The table below lists the bulk modulus and formation energy of 8 crystals that contain gold, all calculated with PBEsol in SIESTA.

```
crystal                bulk modulus (GPa)  formation energy (eV/atom)
Nb6AuPt (Pm-3)                     215.96                     −0.2687
TiAlAu (half-Heusler)              132.79                     −0.4117
InAuSn (half-Heusler)               77.91                     −0.1535
KAu3Se2 (P-3m1)                     25.45                     −0.2740
Au3Pd5 (I4/mmm)                    185.93                     −0.0425
Au3Sn2Sb4 (P-3m1)                   78.62                      0.0536
AuSn3 (Cu3Au type)                  69.78                      0.0296
YAu3 (Cu3Au type)                  125.14                     −0.5412
```

The bulk modulus ranges from 25.45 GPa for KAu3Se2 up to 215.96 GPa for Nb6AuPt. In this table we could not see any clear relation between the formation energy and the bulk modulus. The 3 crystals that contain tin have a mean bulk modulus of 75.44 GPa, compared with 137.05 GPa for the others. Nb6AuPt (−0.2687 eV/atom) and KAu3Se2 (−0.2740 eV/atom) hardly differ in formation energy. Their bulk moduli, however, are 215.96 GPa and 25.45 GPa.